### Table of surface energy, ionisation energy, mean nearest-neighbour distance and band gap for films with (001) faces

Each row of the table is one of 9 films with (001) faces. The columns give surface energy, ionisation energy, mean nearest-neighbour distance and band gap, calculated with PBEsol and the program VASP.

<table>
<tr><th>crystal</th><th>crystal structure</th><th>film</th><th>surface energy (J/m²)</th><th>ionisation energy (eV)</th><th>mean nearest-neighbour distance (Å)</th><th>band gap (eV)</th></tr>
<tr><td>KI(001)</td><td>rock salt</td><td>17.5 Å</td><td>0.10</td><td>5.710</td><td>3.487</td><td>3.94</td></tr>
<tr><td>BaSe(001)</td><td>rock salt</td><td>9.9 Å</td><td>0.33</td><td>4.245</td><td>3.241</td><td>1.79</td></tr>
<tr><td>PdTe2(001)</td><td>Pa-3</td><td>6.6 Å</td><td>0.35</td><td>4.897</td><td>2.679</td><td>0.19</td></tr>
<tr><td>SrO(001)</td><td>rock salt</td><td>10.3 Å</td><td>0.57</td><td>3.614</td><td>2.484</td><td>2.51</td></tr>
<tr><td>TiO2(001)</td><td>P2_1/c</td><td>7.4 Å</td><td>0.88</td><td>7.725</td><td>1.829</td><td>2.88</td></tr>
<tr><td>MgO(001)</td><td>rock salt</td><td>4.2 Å</td><td>1.02</td><td>5.322</td><td>2.106</td><td>3.42</td></tr>
<tr><td>HfSnO4(001)</td><td>P2_1/c</td><td>5.3 Å</td><td>1.40</td><td>6.904</td><td>1.970</td><td>2.47</td></tr>
<tr><td>SnO2(001)</td><td>Pbcn</td><td>13.1 Å</td><td>1.58</td><td>7.326</td><td>2.029</td><td>0.57</td></tr>
<tr><td>MgHf2O5(001)</td><td>Cmcm</td><td>10.4 Å</td><td>1.83</td><td>5.433</td><td>1.954</td><td>3.64</td></tr>
</table>

The largest band gap in the table belongs to KI(001), at 3.94 eV. The smallest belongs to PdTe2(001), at 0.19 eV. Sorting by the ionisation energy does not put the band gap in any clear order. The two quantities appear unrelated here.